The density of states near the Fermi level and work function of 9 films that contain tantalum are given below. These values come from calculations with MS2 in GPAW 26.7.0. Before these calculations, all structures had been relaxed with PBEsol.

\begin{tabular}{lrrrr}
\hline
crystal & crystal structure & film & DOS within 0.2 eV of the Fermi level (states/eV per atom) & work function (eV) \\
\hline
TaC(001) & rock salt & 6.7 Å & 0.30 & 3.5 \\
Ta2AlC(11-20) & R-3m & 9.2 Å & 0.53 & 3.8 \\
TaSi2(0001) & P6\_222 & 10.9 Å & 0.69 & 4.2 \\
TaTe3Se(110) & – & 9 Å, Se at the surface & 0.42 & 4.2 \\
TaWSi3Ge(010) & Amm2 & 9.2 Å & 0.52 & 4.3 \\
Ta3Si2Ge4(001) & C2 & 13.4 Å & 0.61 & 4.4 \\
TaGe2(0001) & P6\_222 & 11.2 Å & 0.70 & 4.4 \\
Ta2Fe7(001) & – & 13 Å, Ta at the surface & 0.89 & 4.9 \\
TaCo3(111) & Cu3Au type & 6.2 Å & 0.90 & 5.1 \\
\hline
\end{tabular}

Look at the column for the density of states near the Fermi level. Its largest entry, 0.90 states/eV per atom, is that of TaCo3(111). Its smallest entry, 0.30 states/eV per atom, is that of TaC(001). Compare any two crystals in the table. In most cases, the one with the higher density of states near the Fermi level also has the larger work function. An exception to the trend: Ta2AlC(11-20) has a higher density of states near the Fermi level than TaTe3Se(110) (0.53 states/eV per atom against 0.42 states/eV per atom), but a smaller work function (3.8 eV against 4.2 eV).